**Crystals of three elements compared by densities**

For 11 crystals of three elements, we calculated the densities with MACE-MPA-0 in MACE 0.3.16, and the results are listed in the table. The mean atomic mass in the table is not a calculated result. It follows directly from the chemical formula.

| crystal | structure | density (g/cm³) | mean atomic mass (u) |
|---|---|---|---|
| GaInBi2 | P3m1 | 6.96 | 150.63 |
| Sr2CdHg | Heusler | 6.08 | 122.06 |
| ZrHfSe4 | P-4m2 | 6.71 | 97.60 |
| NiCuSb2 | P-3m1 | 8.11 | 91.44 |
| SrFe2As2 | I4/mmm | 6.43 | 69.83 |
| BaWO4 | I4_1/a | 6.04 | 64.19 |
| LaFe2P2 | I4/mmm | 6.64 | 62.51 |
| NaCdSi | P4/nmm | 3.74 | 54.49 |
| ScAlN2 | P4/nmm | 4.05 | 24.99 |
| Fe2S3O12 | R-3 | 2.86 | 23.52 |
| LiMnF4 | I4_1/amd | 3.18 | 22.98 |

The highest density in the table belongs to NiCuSb2, at 8.11 g/cm³, and the lowest to Fe2S3O12, at 2.86 g/cm³. You will see that mean atomic mass and density tend to rise together: where the mean atomic mass is higher, the density is mostly higher as well.

Sr2CdHg and NiCuSb2 run against this: Sr2CdHg has the higher mean atomic mass (122.06 u against 91.44 u), yet its density is lower (6.08 g/cm³ against 8.11 g/cm³). Why is Sr2CdHg less dense than NiCuSb2 when its atoms are heavier? Its atoms occupy more space (33.32 Å³ against 18.73 Å³ per atom). With density given by mean atomic mass over volume per atom, this difference in volume decides the comparison.